Change in volume per atom and maximum gap near the Fermi level for a set of point defects in crystals that contain zinc

r2SCAN calculations in VASP 6.6.1 give the change in volume per atom and maximum gap near the Fermi level of the 11 point defects in crystals that contain zinc listed here.

| crystal | crystal structure | defect | change in volume (%) | max. gap near the Fermi level (eV) |
|---|---|---|---|---|
| MgZn4O5 | I-4m2 | 12.5% Al | -0.10 | 1.52 |
| ZnCdTe2 | P3m1 | 12.5% As | -3.64 | 1.23 |
| ZnAl2S4 | I-4 | 25% Ge | 2.72 | 1.77 |
| Li4Zn4As3P | P-43m | In-doped, cell of 24 atoms | 4.47 | 1.02 |
| ZnO | zinc blende | Pb-doped, cell of 32 atoms | 3.68 | 1.56 |
| Zn5TeSe2S2 | I-4m2 | 20% Al | 1.98 | 1.38 |
| MgZnCd2O4 | Pm | Y-doped, cell of 32 atoms | 2.99 | 0.93 |
| CaZn3O4 | Amm2 | 12.5% N | 1.37 | 1.28 |
| Zn3CdO4 | Pm | Y-doped, cell of 32 atoms | 3.30 | 0.89 |
| ZnCd6Te7 | Cm | 8.33% In | 1.35 | 0.95 |
| Zn2GaCuS4 | I-42m | 6.25% Br | 2.68 | 1.33 |

The change in volume per atom ranges from -3.64 % for ZnCdTe2 with 12.5% As to 4.47 % for In-doped Li4Zn4As3P. Sorting by maximum gap near the Fermi level leaves the change in volume per atom without any clear pattern. For the 3 crystals that contain tellurium, the mean change in volume per atom is -0.10 %. For the rest it is 2.64 %.